# Table of minimum direct gap, surface energy, electron affinity and ionisation energy for films with (100) faces that contain sulfur

This table lists the minimum direct gap, surface energy, electron affinity and ionisation energy of 14 films with (100) faces that contain sulfur, as calculated with HSE06 in VASP 6.6.1.

<table>
<tr><th>crystal</th><th>crystal structure</th><th>film</th><th>minimum direct gap (eV)</th><th>surface energy (J/m²)</th><th>electron affinity (eV)</th><th>ionisation energy (eV)</th></tr>
<tr><td>AlAgHg2S4(100)</td><td>I-42m</td><td>14.4 Å</td><td>2.140</td><td>0.34</td><td>4.9</td><td>7.0</td></tr>
<tr><td>CdHg2Se2S(100)</td><td>Cmc2_1</td><td>19.2 Å</td><td>1.213</td><td>0.14</td><td>4.9</td><td>6.1</td></tr>
<tr><td>Ag2SnSeS2(100)</td><td>Cmc2_1</td><td>18.3 Å</td><td>1.572</td><td>0.12</td><td>4.3</td><td>5.9</td></tr>
<tr><td>Cd3Hg2SeS4(100)</td><td>I-4m2</td><td>8.3 Å</td><td>1.824</td><td>0.29</td><td>4.3</td><td>6.1</td></tr>
<tr><td>AlCu2BS4(100)</td><td>I-4</td><td>7.6 Å</td><td>2.309</td><td>1.10</td><td>4.1</td><td>6.2</td></tr>
<tr><td>BeAg2SnS4(100)</td><td>I-4</td><td>14.1 Å</td><td>2.511</td><td>0.70</td><td>3.5</td><td>6.0</td></tr>
<tr><td>Ag2GeTeS2(100)</td><td>Imm2</td><td>4.1 Å</td><td>2.407</td><td>0.19</td><td>3.5</td><td>5.9</td></tr>
<tr><td>Mg2InCuS4(100)</td><td>I-42m</td><td>14.0 Å</td><td>2.498</td><td>1.13</td><td>3.5</td><td>5.8</td></tr>
<tr><td>Mg2ZnCd2S5(100)</td><td>Imm2</td><td>8.0 Å</td><td>3.293</td><td>0.48</td><td>3.5</td><td>6.7</td></tr>
<tr><td>Mg2CdSeS2(100)</td><td>Cmc2_1</td><td>12.3 Å</td><td>3.575</td><td>0.54</td><td>3.2</td><td>6.8</td></tr>
<tr><td>Cu2SiS3(100)</td><td>Cmc2_1</td><td>16.2 Å</td><td>3.028</td><td>0.16</td><td>3.2</td><td>5.9</td></tr>
<tr><td>SrS3(100)</td><td>Aea2</td><td>16.9 Å</td><td>2.216</td><td>0.28</td><td>2.8</td><td>5.0</td></tr>
<tr><td>K2S3(100)</td><td>Cmc2_1</td><td>3.6 Å</td><td>2.765</td><td>0.26</td><td>2.6</td><td>5.3</td></tr>
<tr><td>Ba2SrS3(100)</td><td>Immm</td><td>11.0 Å</td><td>2.717</td><td>0.76</td><td>1.6</td><td>4.3</td></tr>
</table>

The largest minimum direct gap in the table belongs to Mg2CdSeS2(100) (3.575 eV), the smallest to CdHg2Se2S(100) (1.213 eV). Crystals with a larger minimum direct gap mostly have a smaller electron affinity. One exception is Mg2ZnCd2S5(100): its minimum direct gap is larger than that of SrS3(100) (3.293 eV against 2.216 eV), yet its electron affinity is larger (3.5 eV against 2.8 eV). The comparison of Mg2CdSeS2(100) with Ba2SrS3(100) gives one more exception. Here Mg2CdSeS2(100) shows the larger minimum direct gap, 3.575 eV against 2.717 eV, whereas its electron affinity of 3.2 eV is larger than the value of 1.6 eV for Ba2SrS3(100). Averaged over the 3 crystals that contain mercury, the minimum direct gap is 1.726 eV. For the rest it is 2.626 eV.